### Calculated band gaps of crystals that contain cadmium

Using VASP 6.6.1, I obtained the band gaps of 13 crystals that contain cadmium at the PBE0 level. These calculated values are listed in the table. All calculations start from structures that I relaxed previously with r2SCAN. Unlike the other columns, the mean atomic mass is not a result of the calculations but is fixed by the formula.

| crystal | mean atomic mass (u) | band gap (eV) |
|---|---|---|
| ZnCd2Hg3Te3S3 (Cm) | 114.2 | 0.8 |
| CdHg2Se2S (Imm2) | 117.3 | 1.0 |
| CdCu2SnSe4 (I-42m) | 84.3 | 1.2 |
| Cd2HgTe3 (P3m1) | 134.7 | 1.4 |
| Zn3Cd3Te4S2 (Pm) | 92.3 | 1.8 |
| Mg2ZnCd2HgTe6 (P1) | 108.8 | 2.3 |
| CdAg2GeS4 (Pmn2_1) | 66.1 | 2.5 |
| MgCdTeSe (Pmm2) | 85.8 | 2.7 |
| Y2CdS4 (spinel) | 59.8 | 2.8 |
| MgZn2CdO4 (Amm2) | 41.4 | 3.0 |
| MgZn2CdO4 (P1) | 41.4 | 3.2 |
| Be4CdS5 (R3m) | 30.9 | 3.6 |
| CdCO3 (R-3c) | 34.5 | 5.5 |

Of the crystals in the table, CdCO3 has the largest band gap, 5.5 eV, and ZnCd2Hg3Te3S3 has the smallest, 0.8 eV. As a rule, though not without exception, a crystal with a larger band gap has a lower mean atomic mass here. I find a departure from this tendency in Mg2ZnCd2HgTe6 and CdCu2SnSe4. The band gap is 2.3 eV for Mg2ZnCd2HgTe6 and 1.2 eV for CdCu2SnSe4, so it is larger for Mg2ZnCd2HgTe6, yet the mean atomic mass of Mg2ZnCd2HgTe6, 108.8 u, is higher than the 84.3 u of CdCu2SnSe4. I find a mean band gap of 3.9 eV for the 3 crystals that contain oxygen, and of 2.0 eV for the rest.